In this round I calculated change in volume per atom and distance to the site's neighbours for 14 point defects in crystals that contain zinc using MACE with MACE-MPA-0, and I list the values here.

\begin{tabular}{lrrrr}
\hline
crystal & crystal structure & defect & change in volume (\%) & mean distance to neighbours (Å) \\
\hline
ZnTe & I-4m2 & 12.5\% Li, +1.5\% biaxial strain in the (001) plane & 1.06 & 2.67 \\
Zn2SeS & P3m1 & 25\% Sb & 2.17 & 2.65 \\
ZnAg2GeTe4 & I-4 & As-doped, cell of 32 atoms & -1.45 & 2.54 \\
Zn8TeS7 & P3m1 & 12.5\% Ga & 2.12 & 2.47 \\
ZnSe & wurtzite & 8.33\% Al, +2\% biaxial strain in the (0001) plane & -0.47 & 2.46 \\
Mg2ZnO3 & Immm & 6.67\% As & 7.72 & 2.36 \\
ZnSnP2 & I-42d & W-doped, cell of 32 atoms & -1.68 & 2.34 \\
ZnS & wurtzite & 5.56\% Fe & -0.27 & 2.34 \\
Mg3ZnO4 & P3m1 & Au-doped, cell of 32 atoms & 1.91 & 2.26 \\
ZnO & rock salt & 12.5\% H & -0.25 & 2.13 \\
ScZnInO4 & R3m & 25\% Li & -0.08 & 2.10 \\
Mg2Zn3O5 & R3m & 11.1\% Mn & 0.92 & 2.08 \\
MgZnO2 & Amm2 & N-doped, −0.5\% biaxial strain in the (10-10) plane, cell of 32 atoms & -0.58 & 2.02 \\
ZnSiO3 & Imm2 & 16.7\% N & 2.29 & 1.82 \\
\hline
\end{tabular}

ZnTe with 12.5% Li comes out with the largest distance to the site's neighbours in the table, 2.67 Å, while the smallest distance to the site's neighbours, 1.82 Å, belongs to ZnSiO3 with 16.7% N. As far as these results go, there is no clear link between change in volume per atom and distance to the site's neighbours.